# Results for crystals of space group P4/mmm that contain titanium, Fermi velocity and density of states near the Fermi level

Below you'll find Fermi velocity and density of states near the Fermi level of 7 crystals of space group P4/mmm that contain titanium, as calculated with revPBE in GPAW. All calculations start from structures already relaxed with PBEsol. Keep in mind that the mean atomic mass is simply worked out from the formula.

| crystal | mean Fermi velocity (×10⁵ m/s) | DOS within 0.2 eV of the Fermi level (states/eV per atom) | mean atomic mass (u) |
|---|---|---|---|
| HfTiCN | 6.616 | 0.3 | 63.1 |
| HfTi | 3.731 | 1.6 | 113.2 |
| TiAlRu2 | 3.871 | 0.6 | 69.2 |
| TiMoN2 | 5.479 | 0.6 | 43.0 |
| ZrTiN2 | 7.454 | 0.4 | 41.8 |
| TiTaRu2 | 3.476 | 0.8 | 107.7 |
| TiNbRu2 | 3.523 | 0.8 | 85.7 |

- Mostly, the crystals with a higher Fermi velocity show a lower mean atomic mass.
- Compare HfTiCN with TiMoN2: HfTiCN has the higher Fermi velocity, 6.616 ×10⁵ m/s against 5.479 ×10⁵ m/s, while its mean atomic mass of 63.1 u is higher than the 43.0 u of TiMoN2.
- ZrTiN2 has the highest Fermi velocity here (7.454 ×10⁵ m/s), and TiTaRu2 the lowest (3.476 ×10⁵ m/s).